Below are longitudinal speed of sound, Debye temperature and elastic constant C44 for 14 crystals of space group I-42m that contain selenium. All numbers come from our own PBEsol calculations in VASP 6.6.1.

| crystal | longitudinal speed of sound (km/s) | elastic Debye temperature (K) | C44 (GPa) |
|---|---|---|---|
| Mg2AlAgSe4 | 4.276 | 227.0 | 22.14 |
| GaAgHg2Se4 | 3.328 | 171.7 | 22.96 |
| InCd2CuSe4 | 3.779 | 202.6 | 26.13 |
| InCd2AgSe4 | 3.571 | 178.7 | 21.32 |
| LiInCd2Se4 | 3.425 | 185.5 | 20.90 |
| Ca2InAgSe4 | 3.378 | 110.4 | 2.74 |
| Mg2AlCuSe4 | 4.599 | 258.2 | 25.02 |
| CdCu2SiSe4 | 4.334 | 255.4 | 34.59 |
| BeAg2SnSe4 | 3.815 | 207.6 | 24.00 |
| Mg2GaCuSe4 | 4.396 | 248.7 | 25.20 |
| InCd2AuSe4 | 3.383 | 158.4 | 14.64 |
| AlCd2AgSe4 | 3.833 | 199.5 | 23.16 |
| NaInCd2Se4 | 3.380 | 163.3 | 15.68 |
| ZnCu2SiSe4 | 4.608 | 286.9 | 41.48 |

We see a general tendency for a higher longitudinal speed of sound to go with a higher Debye temperature. InCd2AuSe4 and GaAgHg2Se4 do not fit the tendency. With the higher longitudinal speed of sound (3.383 km/s against 3.328 km/s), InCd2AuSe4 still has the lower Debye temperature (158.4 K against 171.7 K). Mean longitudinal speed of sound: 4.343 km/s for the 5 crystals that contain copper, 3.599 km/s for all others.